Crystals of space group F-43m that contain oxygen compared by maximum zone-centre phonon frequency without LO shift, lattice parameter a and minimum optical phonon frequency

For 9 crystals of space group F-43m that contain oxygen, maximum zone-centre phonon frequency without LO shift, lattice parameter a and minimum optical phonon frequency were calculated with MACE-MPA-0, using MACE 0.3.16. The results are collected below. The mean atomic masses were not computed but derived from the formulas.

| crystal | max. phonon at Γ, no LO shift (cm⁻¹) | mean atomic mass (u) | a (Å) | min. optical phonon at Γ (cm⁻¹) |
|---|---|---|---|---|
| Sc4ZnCdO8 | 621.77 | 34.7 | 8.943 | 115.8 |
| MgTi4CoO8 | 582.98 | 28.8 | 8.552 | 123.5 |
| BaSrZrPbO6 | 737.60 | 61.9 | 8.537 | -160.7 |
| BaSrHfPbO6 | 748.15 | 70.7 | 8.476 | -153.1 |
| BaSrTiPbO6 | 719.33 | 57.6 | 8.292 | -127.0 |
| SrHfNbPbO6 | 696.82 | 66.2 | 8.267 | -120.1 |
| KSrNbSbO6 | 577.92 | 43.7 | 8.264 | -124.0 |
| SrCaScIrO6 | 796.42 | 46.1 | 8.030 | -175.9 |
| SrCaTaFeO6 | 781.46 | 46.0 | 8.000 | -188.5 |

At 123.5 cm⁻¹, the minimum optical phonon frequency of MgTi4CoO8 is the highest in the table. At -188.5 cm⁻¹, that of SrCaTaFeO6 is the lowest. In general, the minimum optical phonon frequency decreases as the maximum zone-centre phonon frequency without LO shift increases, though not in every case.

Compare Sc4ZnCdO8 and KSrNbSbO6. With 621.77 cm⁻¹, the maximum zone-centre phonon frequency without LO shift of Sc4ZnCdO8 is higher than the 577.92 cm⁻¹ of KSrNbSbO6, yet its minimum optical phonon frequency, 115.8 cm⁻¹, is higher than -124.0 cm⁻¹. No steady trend in minimum optical phonon frequency appears down the group: BaSrTiPbO6 -127.0 cm⁻¹, BaSrZrPbO6 -160.7 cm⁻¹, BaSrHfPbO6 -153.1 cm⁻¹. MgTi4CoO8 and KSrNbSbO6 have nearly the same maximum zone-centre phonon frequency without LO shift (582.98 cm⁻¹ and 577.92 cm⁻¹) but clearly different minimum optical phonon frequencies (123.5 cm⁻¹ and -124.0 cm⁻¹).

Any negative value among the phonon frequencies marks an imaginary mode, which indicates that the structure is not stable in this arrangement.